The table lists the formation energy and density of 14 crystals that contain silicon, calculated with PBE in VASP 6.6.1.

| crystal | structure | formation energy (eV/atom) | density (g/cm³) |
|---|---|---|---|
| MgHf11Si8 | P4/m | -0.7408 | 10.17 |
| Mo3Si | Fm-3m | -0.0553 | 8.80 |
| NbWSi2Ge2 | Cmmm | -0.2346 | 8.78 |
| Ni3PtSi2Ge2 | Pm | -0.4443 | 8.62 |
| TiTaSiGe | Pmm2 | -0.3197 | 8.50 |
| InNi4Si | P-6m2 | -0.1878 | 8.30 |
| ZrSi | Cmmm | -0.5632 | 5.44 |
| Co3NiSi8 | Pm-3m | -0.4621 | 4.93 |
| Si2Sn3 | R3m | 0.1729 | 4.63 |
| Si5Sn2Pb | Cm | 0.2400 | 4.62 |
| Si3SnC2 | Cm | 0.5474 | 3.87 |
| Si6SnC9 | P3m1 | 0.4640 | 3.78 |
| Si5Ge2 | Imma | 0.0116 | 3.18 |
| ZnSiH6 | Imma | 0.1857 | 1.74 |

Of the crystals listed, Si3SnC2 has the highest formation energy (0.5474 eV/atom) and MgHf11Si8 the lowest (-0.7408 eV/atom). There is a broad tendency for the density to fall as the formation energy rises, with some exceptions. Mo3Si and ZrSi run against this trend. The formation energy of Mo3Si is higher (-0.0553 eV/atom versus -0.5632 eV/atom), while its density is higher (8.80 g/cm³ versus 5.44 g/cm³). Splitting the table, the 4 crystals that contain tin give a mean formation energy of 0.3561 eV/atom, while the others give -0.2811 eV/atom.